We have now calculated the mean nearest-neighbour distance, band gap and density for 6 crystals that contain nitrogen, using MS2 in GPAW 26.7.0, and the results are collected in the table. The mean atomic mass needs no calculation, since the formula fixes it.

| crystal | structure | mean nearest-neighbour distance (Å) | band gap (eV) | density (g/cm³) | mean atomic mass (u) |
|---|---|---|---|---|---|
| TaWCN | Pmm2 | 2.20 | 0.0 | 15.435 | 98 |
| MoN | WC type | 2.17 | 0.0 | 9.134 | 55 |
| Zr2CN | P4/mmm | 2.31 | 0.0 | 6.976 | 52 |
| YN | rock salt | 2.44 | 0.4 | 5.883 | 51 |
| GaAl3N4 | Pm-3m | 2.05 | 2.1 | 4.966 | 26 |
| AlN | rock salt | 2.02 | 5.1 | 4.116 | 20 |

Where the density is higher, the band gap is usually smaller.